Calculated mean nearest-neighbour distance, minimum direct gap and ionisation energy for films with (10-10) faces

For 9 films with (10-10) faces I computed the mean nearest-neighbour distance, minimum direct gap and ionisation energy using LDA as implemented in Quantum ESPRESSO. The values are collected below.

| crystal | crystal structure | film | mean nearest-neighbour distance (Å) | minimum direct gap (eV) | ionisation energy (eV) |
|---|---|---|---|---|---|
| InN(10-10) | wurtzite | 9.1 Å | 2.07 | 0.3 | 5.4 |
| GaInO3(10-10) | P6_3/mmc | 8.6 Å | 1.95 | 1.4 | 6.4 |
| Al4As3P(10-10) | – | 14 Å, P at the surface | 2.38 | 1.6 | 5.6 |
| GaAs(10-10) | – | 10 Å, As at the surface | 2.40 | 1.0 | 5.1 |
| AlAs(10-10) | – | 14 Å, As at the surface | 2.41 | 1.6 | 5.5 |
| Ga3As2P(10-10) | – | 10 Å, P at the surface | 2.35 | 1.1 | 5.4 |
| ZnS(10-10) | P6_3mc | 4.3 Å | 2.16 | 0.7 | 5.1 |
| Ga3SbAs2(10-10) | – | 10 Å, Sb at the surface | 2.44 | 0.3 | 4.3 |
| Al4As3N(10-10) | – | 14 Å, N at the surface | 2.24 | 0.9 | 4.9 |

On the whole, the ionisation energy is higher where the minimum direct gap is larger. An exception I find is Al4As3N(10-10), whose minimum direct gap (0.9 eV) is larger than that of InN(10-10) (0.3 eV) while its ionisation energy (4.9 eV) is lower than that of InN(10-10) (5.4 eV). Averaged over the 6 crystals that contain arsenic, the ionisation energy is 5.1 eV. For the rest it is 5.6 eV.